The table lists the electron affinity and band gap of 12 films that contain arsenic, calculated with HSE06+D3(BJ) in VASP. The crystal structures had been relaxed with r2SCAN before these calculations.

```
crystal            crystal structure    film  electron affinity (eV)  band gap (eV)
GaIn2Sb2As(010)                 Imm2  19.9 Å                    4.40            0.5
Al2InSb2As(010)                   Cm   6.6 Å                    4.52            0.8
Ga2InSbAs2(11-20)               P3m1   6.4 Å                    4.42            0.9
GaIn2SbAs2(010)                 Imm2  19.3 Å                    3.95            1.0
BeSnAs2(110)                   I-42d  15.8 Å                    4.32            1.0
BaAgAs(11-20)               P6_3/mmc   9.1 Å                    2.66            1.0
InAs(110)                zinc blende  12.9 Å                    4.03            1.2
In3Sb2As(100)                  I-4m2   9.0 Å                    3.76            1.2
CdGeAs2(110)                   I-42d   4.2 Å                    4.17            1.5
Ga4Sb3As(010)                     Cm   4.3 Å                    3.64            1.7
CdSnAs2(110)                   I-42d   4.3 Å                    3.97            1.7
AlIn2SbAs2(100)                 Imm2   4.4 Å                    3.47            2.1
```

AlIn2SbAs2(100) has the largest band gap in the table (2.1 eV), and GaIn2Sb2As(010) has the smallest band gap (0.5 eV). For most crystals, the larger the electron affinity, the smaller the band gap. Compare CdSnAs2(110) and BaAgAs(11-20). With 3.97 eV, the electron affinity of CdSnAs2(110) is larger than the 2.66 eV of BaAgAs(11-20), yet its band gap, 1.7 eV, is larger than 1.0 eV. GaIn2SbAs2(010) and CdSnAs2(110) nearly match in electron affinity (3.95 eV and 3.97 eV), whereas their band gaps stand clearly apart at 1.0 eV and 1.7 eV.